This table holds the volume per atom and density of 10 crystals that contain oxygen. The numbers come from MACE-MPA-0 calculations run in MACE. The column with mean atomic mass is not a result of the calculations. It follows directly from the formula.

```json
[
  {"crystal": "Ta2Pb4O9", "structure": "P-3m1", "volume per atom (Å³)": 16.37, "density (g/cm³)": 9.0, "mean atomic mass (u)": 89},
  {"crystal": "Hf2SiSnO8", "structure": "Immm", "volume per atom (Å³)": 11.41, "density (g/cm³)": 7.7, "mean atomic mass (u)": 53},
  {"crystal": "TaAsO4", "structure": "Cmmm", "volume per atom (Å³)": 12.51, "density (g/cm³)": 7.1, "mean atomic mass (u)": 53},
  {"crystal": "LuScO3", "structure": "R-3", "volume per atom (Å³)": 12.73, "density (g/cm³)": 7.0, "mean atomic mass (u)": 54},
  {"crystal": "HfTi2WO8", "structure": "P2", "volume per atom (Å³)": 12.89, "density (g/cm³)": 6.3, "mean atomic mass (u)": 49},
  {"crystal": "Ca2TaFeO6", "structure": "P4/mmm", "volume per atom (Å³)": 12.60, "density (g/cm³)": 5.4, "mean atomic mass (u)": 41},
  {"crystal": "MgCu2O4", "structure": "I4_1/a", "volume per atom (Å³)": 10.06, "density (g/cm³)": 5.1, "mean atomic mass (u)": 31},
  {"crystal": "Sr2NiTeO6", "structure": "Immm", "volume per atom (Å³)": 15.24, "density (g/cm³)": 5.0, "mean atomic mass (u)": 46},
  {"crystal": "TiVO4", "structure": "P2_12_12_1", "volume per atom (Å³)": 10.97, "density (g/cm³)": 4.1, "mean atomic mass (u)": 27},
  {"crystal": "LiTiO2", "structure": "P-3m1", "volume per atom (Å³)": 9.47, "density (g/cm³)": 3.8, "mean atomic mass (u)": 22}
]
```

LiTiO2 has the smallest volume per atom of all entries. Ta2Pb4O9 has the largest volume per atom. As a rule, a higher mean atomic mass comes with a larger volume per atom. There may be exceptions. Take Hf2SiSnO8 and Sr2NiTeO6. The mean atomic mass of Hf2SiSnO8 is higher (53 u vs. 46 u), but its volume per atom is smaller (11.41 Å³ vs. 15.24 Å³). This goes against the trend. Take the 3 crystals that contain tantalum. On average, their volume per atom is 13.83 Å³. The other crystals average 11.82 Å³.